## Volume per atom, longitudinal speed of sound, shear modulus and Poisson's ratio of crystals of four elements

For 9 crystals of four elements, the volume per atom, longitudinal speed of sound, shear modulus and Poisson's ratio given here were calculated with CHGNet 0.3.0, using the chgnet package.

| crystal | structure | volume per atom (Å³) | longitudinal speed of sound (km/s) | shear modulus (GPa) | Poisson's ratio |
|---|---|---|---|---|---|
| FeCuSO | P3m1 | 15.195 | 4.2 | 4.7 | 0.469 |
| BaCaMn2O6 | P4/mmm | 12.007 | 5.1 | 23.8 | 0.395 |
| Hf2TiTaO8 | P2 | 13.473 | 5.0 | 26.0 | 0.417 |
| Hf2TiNbO8 | Cm | 14.026 | 5.2 | 27.4 | 0.404 |
| NaMgVO4 | Cmcm | 12.448 | 6.4 | 33.5 | 0.322 |
| Ca3TiCoO6 | R-3c | 12.309 | 6.4 | 45.6 | 0.307 |
| LaLu2FeO6 | Amm2 | 13.327 | 5.2 | 46.1 | 0.362 |
| LaLu2AlO6 | Amm2 | 12.915 | 5.2 | 52.3 | 0.340 |
| Sr2ScVO6 | I4/m | 12.611 | 7.0 | 68.3 | 0.294 |

Taken as a whole, the table shows a tendency for the longitudinal speed of sound to be lower in crystals whose Poisson's ratio is higher. Hf2TiNbO8 goes against this trend. Its Poisson's ratio is higher than that of BaCaMn2O6, 0.404 against 0.395. Yet its longitudinal speed of sound is higher, 5.2 km/s against 5.1 km/s.